**Results for crystals of two elements: degrees of spin polarisation near the Fermi level**

Using FLEUR MaX-R8.1 and LDA, we obtained the degrees of spin polarisation near the Fermi level of 6 crystals of two elements, listed in the table that follows. Before the calculations reported here, each structure was relaxed with PBE+D3(BJ). Unlike the calculated values, the mean atomic mass comes from the formula rather than from the calculations.

```json
[
  {"crystal": "TiCl3 (R-3)", "degree of spin polarisation (%)": 95, "mean atomic mass (u)": 38.6},
  {"crystal": "VTe2 (CdI2 type)", "degree of spin polarisation (%)": 1, "mean atomic mass (u)": 102.0},
  {"crystal": "MnS (P4/nmm)", "degree of spin polarisation (%)": 24, "mean atomic mass (u)": 43.5},
  {"crystal": "VSe2 (R3m)", "degree of spin polarisation (%)": 11, "mean atomic mass (u)": 69.6},
  {"crystal": "VSe2 (P6_3/mmc)", "degree of spin polarisation (%)": 18, "mean atomic mass (u)": 69.6},
  {"crystal": "VCl3 (R-3)", "degree of spin polarisation (%)": 100, "mean atomic mass (u)": 39.3}
]
```

The degree of spin polarisation near the Fermi level is highest for VCl3 (100 %) and lowest for VTe2 (1 %). Crystals with a higher degree of spin polarisation near the Fermi level mostly show a lower mean atomic mass, although not every pair need follow this. The trend does not hold for VCl3 and TiCl3. Although the degree of spin polarisation near the Fermi level of VCl3 is higher (100 % versus 95 %), its mean atomic mass (39.3 u) is higher than that of TiCl3 (38.6 u).